### Table of band gap, ionisation energy and electron affinity for films that contain oxygen

The table lists the calculated band gap, ionisation energy and electron affinity of 8 films that contain oxygen. All values were obtained with vdW-DF2 in SIESTA. Before these calculations, all structures had been relaxed with PBE.

| crystal | crystal structure | film | band gap (eV) | ionisation energy (eV) | electron affinity (eV) |
|---|---|---|---|---|---|
| TiVO4(010) | Cmmm | 6.6 Å | 0.17 | 5.668 | 5.49 |
| KCaCO3F(11-20) | P-6m2 | 7.7 Å | 3.76 | 5.886 | 2.12 |
| BaSeO4(100) | Pnma | 13.7 Å | 3.33 | 5.758 | 2.43 |
| GeSnO4(010) | Cmmm | 10.0 Å | 0.65 | 7.384 | 6.73 |
| SiGeO4(110) | C222_1 | 10.2 Å | 3.73 | 8.637 | 4.90 |
| MgTi2O5(001) | Cmcm | 15.2 Å | 2.09 | 6.225 | 4.14 |
| LiNbO3(10-11) | R-3 | 13.0 Å | 3.58 | 7.665 | 4.09 |
| TiGeO4(010) | Cmmm | 9.8 Å | 0.61 | 7.717 | 7.11 |

KCaCO3F(11-20) shows the largest band gap in the table, 3.76 eV. The smallest band gap, 0.17 eV, belongs to TiVO4(010). Crystals with a larger band gap tend to have a smaller electron affinity. Compared with BaSeO4(100), SiGeO4(110) has a larger band gap (3.73 eV against 3.33 eV) but an electron affinity that is larger (4.90 eV against 2.43 eV). This pair runs against the tendency.